Density of states near the Fermi level, net spin moment per atom and Fermi velocity across crystals that contain nickel

The table below lists 7 crystals that contain nickel with their density of states near the Fermi level, net spin moment per atom and Fermi velocity, all calculated with LDA in PySCF. These runs start from structures that had already been relaxed with PBEsol.

| crystal | structure | DOS within 0.2 eV of the Fermi level (states/eV per atom) | net moment per atom (μB) | mean Fermi velocity (×10⁵ m/s) |
|---|---|---|---|---|
| NiPd | P-3m1 | 1.951 | 0.50 | 2.08 |
| Fe2NiPt | Pmmm | 0.641 | 1.62 | 4.14 |
| FeNiPt | P3m1 | 0.844 | 1.25 | 4.14 |
| FeNi | CsCl type | 1.582 | 1.74 | 2.43 |
| ErNiBi | half-Heusler | 5.771 | 0.96 | 0.32 |
| CoNi3 | Cu3Au type | 1.505 | 0.92 | 2.36 |
| FeNi3 | Cu3Au type | 0.699 | 1.19 | 3.35 |

The extremes of the net spin moment per atom are FeNi at 1.74 μB and NiPd at 0.50 μB. There is a tendency for the Fermi velocity to be higher where the net spin moment per atom is larger. FeNi has a larger net spin moment per atom than FeNiPt (1.74 μB vs. 1.25 μB), yet the Fermi velocity of FeNi is lower: 2.43 ×10⁵ m/s vs. 4.14 ×10⁵ m/s. For the 4 crystals that contain iron, the mean net spin moment per atom comes to 1.45 μB, compared with 0.79 μB for all other entries.